**Table of distance to the site's neighbours, change in volume per atom and maximum gap near the Fermi level for point defects in crystals that contain zinc**

Below are distance to the site's neighbours, change in volume per atom and maximum gap near the Fermi level for 16 point defects in crystals that contain zinc. Every value comes from r2SCAN calculations done in the unnamed code.

| crystal | crystal structure | defect | mean distance to neighbours (Å) | change in volume (%) | max. gap near the Fermi level (eV) |
|---|---|---|---|---|---|
| Zn5CdTe6 | Cm | As-doped, cell of 24 atoms | 2.421 | -2.3 | 1.5 |
| MgZn5S6 | Cm | Cu-doped, cell of 36 atoms | 2.300 | -0.5 | 2.5 |
| MgZn4Te2Se3 | Cm | 16.7% As | 2.404 | -0.4 | 1.7 |
| Zn2CdSe3 | P6_3mc | Li-doped, cell of 36 atoms | 2.530 | 0.0 | 1.4 |
| ZnAg2SiTe4 | I-4 | Ga-doped, cell of 40 atoms | 2.627 | 0.1 | 1.0 |
| Cu2ZnSnS4 | Pmn2_1 | As-doped, cell of 32 atoms | 2.400 | 0.9 | 0.4 |
| Mg2ZnCd2HgTe6 | C2 | In-doped, cell of 36 atoms | 2.877 | 1.0 | 1.2 |
| Mg5ZnSe6 | P4/mmm | In-doped, cell of 48 atoms | 2.820 | 1.3 | 0.5 |
| TiZnO3 | R-3 | 12.5% Cd | 2.254 | 1.9 | 3.5 |
| ZnO | rock salt | Cd-doped, cell of 32 atoms | 2.255 | 2.3 | 1.2 |
| ZnSiO3 | R-3 | Au-doped, cell of 40 atoms | 2.146 | 2.7 | 2.3 |
| ZnTe | zinc blende | 12.5% Cd | 2.777 | 2.8 | 1.6 |
| Cu2ZnSnSe4 | I-42m | In-doped, cell of 40 atoms | 2.614 | 3.1 | 0.2 |
| Zn2Cd2SeS3 | P3m1 | Br-doped, cell of 32 atoms | 2.778 | 3.3 | 1.1 |
| ZnSnP2 | I-42d | 25% Br | 2.881 | 3.9 | 0.2 |
| Mg3ZnO4 | Pm-3m | 16.7% Bi | 2.352 | 14.9 | 2.1 |

ZnSnP2 with 25% Br has the largest distance to the site's neighbours of the set, 2.881 Å, while the smallest distance to the site's neighbours is that of Au-doped ZnSiO3, 2.146 Å. Set side by side, distance to the site's neighbours and maximum gap near the Fermi level mostly run against each other, a larger distance to the site's neighbours going with a smaller maximum gap near the Fermi level.

Not every pair follows the tendency. The distance to the site's neighbours of ZnTe with 12.5% Cd is larger than that of As-doped Cu2ZnSnS4 (2.777 Å versus 2.400 Å), while its maximum gap near the Fermi level of 1.6 eV is larger than the 0.4 eV of As-doped Cu2ZnSnS4. The 4 crystals that contain oxygen have a mean distance to the site's neighbours of 2.252 Å, against 2.619 Å for the rest.